Computed distance to the site's neighbours and change in volume per atom for point defects in crystals that contain indium

The table below gives distance to the site's neighbours and change in volume per atom for 6 point defects in crystals that contain indium. All values were obtained from PBE+D3(BJ) calculations carried out in the unnamed plane-wave code.

```
crystal      crystal structure                      defect  mean distance to neighbours (Å)  change in volume (%)
GaIn3Se4                  P3m1  Zn-doped, cell of 32 atoms                             2.53                 -0.90
Ga2In2TeSe3               P3m1  Cd-doped, cell of 32 atoms                             2.68                 -0.06
Ga3InTeSe3                P3m1                    8.33% Bi                             2.69                  1.47
AlInSe2                     Cm                    16.7% Zn                             2.70                 -5.89
InSe                  P6_3/mmc                    6.25% Pb                             2.86                  1.70
GaIn3Se3S                 P3m1   I-doped, cell of 32 atoms                             2.99                  1.71
```

- A larger distance to the site's neighbours is mostly accompanied by a larger change in volume per atom in this set, though not in every case.
- Compared with Cd-doped Ga2In2TeSe3, AlInSe2 with 16.7% Zn has a larger distance to the site's neighbours (2.70 Å versus 2.68 Å) but a change in volume per atom that is smaller (-5.89 % versus -0.06 %), contrary to the general tendency.
- A similar distance to the site's neighbours does not imply a similar change in volume per atom, as Ga3InTeSe3 with 8.33% Bi and AlInSe2 with 16.7% Zn show: 2.69 Å and 2.70 Å in distance to the site's neighbours, but 1.47 % and -5.89 % in change in volume per atom.
- The change in volume per atom ranges from -5.89 % for AlInSe2 with 16.7% Zn to 1.71 % for I-doped GaIn3Se3S.